Values of formation energy, volume per atom and density for 14 crystals that contain palladium are given below. They were calculated with the unnamed code at the r2SCAN level. Mean atomic masses are given from the formula and are not calculation results.

| crystal | structure | formation energy (eV/atom) | mean atomic mass (u) | volume per atom (Å³) | density (g/cm³) |
|---|---|---|---|---|---|
| AuPd2Te6 | P-31m | -0.239 | 131 | 25.34 | 8.559 |
| HfPd3 | P6_3/mmc | -0.888 | 124 | 15.78 | 13.096 |
| PdTe | NiAs type | -0.356 | 117 | 21.75 | 8.932 |
| CoCu2Pd3Sn6 | P-3m1 | -0.219 | 101 | 19.01 | 8.864 |
| CoPd8 | I4/mmm | -0.033 | 101 | 14.64 | 11.473 |
| PdPtSiGe | Pm | -0.525 | 101 | 15.61 | 10.697 |
| CuPd2Sn | Pmmm | -0.326 | 99 | 15.40 | 10.651 |
| SrLaPd4Ge4 | Pmmn | -0.805 | 94 | 19.70 | 7.948 |
| Pd4SiGe | P4/mmm | -0.541 | 88 | 15.89 | 9.165 |
| CoPd5C2 | C2 | 0.204 | 77 | 12.50 | 10.215 |
| AlCuPd2 | Pmmm | -0.580 | 76 | 13.66 | 9.219 |
| Mn2NiPd | P4/mmm | -0.339 | 69 | 13.51 | 8.450 |
| CoPd3Si8 | Pm-3m | -0.230 | 50 | 14.91 | 5.596 |
| Co3Pd2Si10 | R-3m | -0.313 | 45 | 13.75 | 5.399 |

AuPd2Te6 and CoPd5C2 mark the two ends of the volume per atom range. The value is 25.34 Å³ for AuPd2Te6 and 12.50 Å³ for CoPd5C2. The volume per atom and the mean atomic mass tend to increase together in this table. An exception: Pd4SiGe has a larger volume per atom than CoPd8 (15.89 Å³ against 14.64 Å³), yet its mean atomic mass of 88 u is lower than the 101 u of CoPd8.